The table lists maximum shift of a host atom, density of states near the Fermi level, outward shift of the neighbours and defect formation energy for 13 point defects in crystals that contain silicon, calculated with PBEsol in VASP.

```
crystal     crystal structure                                            defect  max. shift of a host atom (Å)  DOS within 0.4 eV of the Fermi level (states/eV per atom)  mean outward shift of neighbours (Å)  defect formation energy (eV)
CoNiSi4                  Pmmn               Si-on-Ni antisite, cell of 24 atoms                           0.10                                                      0.285                                  0.09                           3.2
Al2CuSiN4               P-6m2               Al-on-Si antisite, cell of 32 atoms                           0.11                                                      0.228                                  0.09                          -0.1
MnNi2Si               Heusler               Mn-on-Si antisite, cell of 32 atoms                           0.05                                                      0.728                                  0.05                           2.0
TiSi2                    Fddd               Ti-on-Si antisite, cell of 36 atoms                           0.14                                                      0.432                                  0.03                           3.1
Sc5Si3               P6_3/mcm                      Si vacancy, cell of 31 atoms                           0.12                                                      0.784                                  0.02                           1.0
WSiGe                    I4mm                W-on-Ge antisite, cell of 27 atoms                           0.06                                                      0.327                                 -0.01                           2.9
Ti3TaSi4                 Pmmm               Ti-on-Ta antisite, cell of 32 atoms                           0.04                                                      0.600                                 -0.02                          -0.6
NiPtSi2                  P4mm                      Pt vacancy, cell of 31 atoms                           0.12                                                      0.282                                 -0.07                           1.9
Hf2PtIrSi2             Pmc2_1        Si vacancy (site 2 of 2), cell of 23 atoms                           0.21                                                      0.503                                 -0.09                           3.2
NbReSi                  P-62m        Si vacancy (6-fold site), cell of 26 atoms                           0.10                                                      0.399                                 -0.09                           1.7
Pt2MoSi3               Pmc2_1        Pt vacancy (5-fold site), cell of 23 atoms                           0.20                                                      0.211                                 -0.10                           2.6
YIr2Si2                P4/nmm        Si vacancy (5-fold site), cell of 29 atoms                           0.59                                                      0.512                                 -0.23                           4.1
Si3C                     P3m1  C-on-Si antisite (site 3 of 9), cell of 36 atoms                           0.52                                                      0.234                                 -0.35                          -0.6
```

Among these crystals, the Si vacancy in Sc5Si3 has the highest density of states near the Fermi level, 0.784 states/eV per atom, and the Pt vacancy in Pt2MoSi3 has the lowest, 0.211 states/eV per atom. No clear connection between maximum shift of a host atom and density of states near the Fermi level can be seen among these crystals.